# Calculated mean nearest-neighbour distance and net spin moment per atom of crystals of space group C2/m

For 6 crystals of space group C2/m we calculated the mean nearest-neighbour distance and net spin moment per atom with r2SCAN+D3(BJ), using VASP 6.6.1. The results are collected in the table below.

```
crystal	mean nearest-neighbour distance (Å)	net moment per atom (μB)
Hf2VTe2S4	2.55	0.2
Ti2VTe2S4	2.43	0.2
O	1.22	1.0
MnH4Cl2O2	1.37	0.6
MnH4S2Cl2	1.71	0.6
CuCl2	2.28	0.3
```

The 3 crystals that contain sulfur have a mean net spin moment per atom of 0.3 μB, compared with 0.6 μB for the remainder. The net spin moment per atom broadly decreases as the mean nearest-neighbour distance increases across the table.